**A data brief on crystals of space group R-3m that contain antimony: density, band gap and mean nearest-neighbour distance**

For 7 crystals of space group R-3m that contain antimony, the density, band gap and mean nearest-neighbour distance were calculated with vdW-DF-cx, using SIESTA, and are listed in the table.

<table>
<tr><th>crystal</th><th>density (g/cm³)</th><th>band gap (eV)</th><th>mean nearest-neighbour distance (Å)</th></tr>
<tr><td>GeBi2Sb2I2</td><td>7.01</td><td>0.201</td><td>3.11</td></tr>
<tr><td>Sb2Te3</td><td>6.35</td><td>0.000</td><td>3.07</td></tr>
<tr><td>Pb4Sb2Te2S5</td><td>6.82</td><td>0.256</td><td>2.97</td></tr>
<tr><td>Sb</td><td>6.50</td><td>0.000</td><td>2.96</td></tr>
<tr><td>GaInSb2</td><td>6.79</td><td>0.000</td><td>2.93</td></tr>
<tr><td>Sb2Se3</td><td>5.86</td><td>0.000</td><td>2.87</td></tr>
<tr><td>Li2Co3SbO8</td><td>5.22</td><td>0.694</td><td>1.94</td></tr>
</table>

The largest mean nearest-neighbour distance in the table belongs to GeBi2Sb2I2, at 3.11 Å, and the smallest to Li2Co3SbO8, at 1.94 Å. On the whole, the mean nearest-neighbour distance and the density rise together: a larger mean nearest-neighbour distance mostly goes with a higher density. One exception is Sb2Te3. Its mean nearest-neighbour distance of 3.07 Å is larger than the 2.93 Å of GaInSb2, but its density, 6.35 g/cm³, is lower than that of GaInSb2, 6.79 g/cm³.